I ran r2SCAN calculations in GPAW 26.7.0 for 10 crystals that contain nitrogen, and the table collects their mean nearest-neighbour distance and density of states near the Fermi level.

```
crystal    structure  mean nearest-neighbour distance (Å)  DOS within 0.2 eV of the Fermi level (states/eV per atom)
V4CN3           P3m1                                 1.88                                                      0.704
ZrTaWN3         P3m1                                 2.18                                                      0.432
TaCrWN3         P3m1                                 2.12                                                      0.427
NbWCN           P3m1                                 2.17                                                      0.427
Nb4N3         I4/mmm                                 2.17                                                      0.361
HfVMo2N4        Pmm2                                 2.12                                                      0.309
Zr2TaNbN4       Pmm2                                 2.22                                                      0.307
ZrTiCN           R3m                                 2.21                                                      0.295
NbN          WC type                                 2.23                                                      0.085
Ga3AsPN         P3m1                                 2.19                                                      0.072
```

- Of all entries, NbN has the largest mean nearest-neighbour distance, at 2.23 Å, and V4CN3 has the smallest, at 1.88 Å.
- Where the mean nearest-neighbour distance is larger, the density of states near the Fermi level is usually lower.
- One exception is ZrTaWN3: its mean nearest-neighbour distance is larger than that of HfVMo2N4 (2.18 Å against 2.12 Å), yet its density of states near the Fermi level is higher (0.432 states/eV per atom against 0.309 states/eV per atom).
- For ZrTaWN3 the mean nearest-neighbour distance is 2.18 Å and for Ga3AsPN it is 2.19 Å, nearly the same, while the density of states near the Fermi level is 0.432 states/eV per atom for ZrTaWN3 and 0.072 states/eV per atom for Ga3AsPN.